Using CP2K at the PBE level, the formation energy and density were worked out for 11 crystals of 5 elements, as the table shows.

<table>
<tr><th>crystal</th><th>structure</th><th>formation energy (eV/atom)</th><th>density (g/cm³)</th></tr>
<tr><td>BaSrZrTiO6</td><td>I-4</td><td>-3.1954</td><td>5.5</td></tr>
<tr><td>BaCaHfSnO6</td><td>I-4</td><td>-2.7291</td><td>6.8</td></tr>
<tr><td>SrHfSnPbO6</td><td>P4/mmm</td><td>-2.3256</td><td>8.0</td></tr>
<tr><td>LiY3TeSeS3</td><td>P-6</td><td>-1.4745</td><td>2.9</td></tr>
<tr><td>HfTiTaNbN4</td><td>P2/m</td><td>-1.4606</td><td>10.8</td></tr>
<tr><td>YCd4SbS2O2</td><td>P4/mmm</td><td>-0.7624</td><td>5.7</td></tr>
<tr><td>HfTiZn2Cu4Se8</td><td>C2</td><td>-0.6358</td><td>5.5</td></tr>
<tr><td>Li2Ta3NbIn2N8</td><td>C222</td><td>-0.6197</td><td>9.4</td></tr>
<tr><td>ZrHfTi2Si6Ge2</td><td>C2</td><td>-0.4781</td><td>5.9</td></tr>
<tr><td>AlGaInSb2As</td><td>Cm</td><td>-0.1886</td><td>4.9</td></tr>
<tr><td>Al2GaSbAs2N2</td><td>P3m1</td><td>-0.0198</td><td>4.5</td></tr>
</table>

There was no obvious pattern connecting the formation energy to the density in this set. The 4 crystals that contain oxygen had a mean formation energy of -2.2531 eV/atom, the rest one of -0.6967 eV/atom.